Table of density, formation energy and volume per atom for crystals of 5 elements

Calculations with PET-MAD-S 1.6 in UPET gave the density, formation energy and volume per atom of 13 crystals of 5 elements. These values are collected in the table. The column of mean atomic mass is not output of the calculations. It is taken from the formula.

| crystal | structure | density (g/cm³) | formation energy (eV/atom) | mean atomic mass (u) | volume per atom (Å³) |
|---|---|---|---|---|---|
| Hg2GeSnAs3P | P1 | 6.743 | −0.0207 | 106.0 | 26.11 |
| K2Na2Pb2P3N | Fmm2 | 3.746 | −0.0272 | 64.6 | 28.61 |
| ZnBeGe2As2P2 | C2 | 4.486 | −0.2618 | 53.9 | 19.96 |
| AlGa3In4Sb4As4 | R3m | 5.358 | −0.3214 | 92.6 | 28.71 |
| CdAg2SnSe2S2 | Aem2 | 5.228 | −0.3560 | 83.6 | 26.56 |
| Cd4Hg2Te4SeS | C2 | 6.257 | −0.4802 | 122.7 | 32.56 |
| ZnCu2SnSe2S2 | P-4 | 5.158 | −0.5355 | 66.7 | 21.46 |
| MgZnCd6Hg2Te10 | Pm | 5.891 | −0.5543 | 122.1 | 34.41 |
| AlInCdTe2S2 | C2 | 4.597 | −0.7601 | 81.9 | 29.60 |
| La2Al3Ga3Pd3Pt | P3m1 | 8.134 | −0.8999 | 90.2 | 18.41 |
| Cs3RbLi2In2I12 | R3m | 4.538 | −1.4062 | 112.5 | 41.17 |
| Cs2Sn2IBrCl4 | P4/mmm | 3.767 | −1.5416 | 85.2 | 37.55 |
| Na8Tl2Br2Cl7F | Pm | 3.564 | −1.9362 | 51.0 | 23.75 |

- Crystals with a higher mean atomic mass mostly have a higher density as well.
- MgZnCd6Hg2Te10 is an exception. Its mean atomic mass is higher than that of La2Al3Ga3Pd3Pt, 122.1 u against 90.2 u. Yet its density is lower, 5.891 g/cm³ against 8.134 g/cm³.
- The heavier atoms belong to MgZnCd6Hg2Te10. So does the lower density. More room per atom explains this: 34.41 Å³ for MgZnCd6Hg2Te10, 18.41 Å³ for La2Al3Ga3Pd3Pt. Density equals mean atomic mass over volume per atom.
- The mean density is 6.297 g/cm³ for the 3 crystals that contain mercury. It is 4.858 g/cm³ for the remaining ones.
- La2Al3Ga3Pd3Pt has the highest density in the table, at 8.134 g/cm³. Na8Tl2Br2Cl7F has the lowest, at 3.564 g/cm³.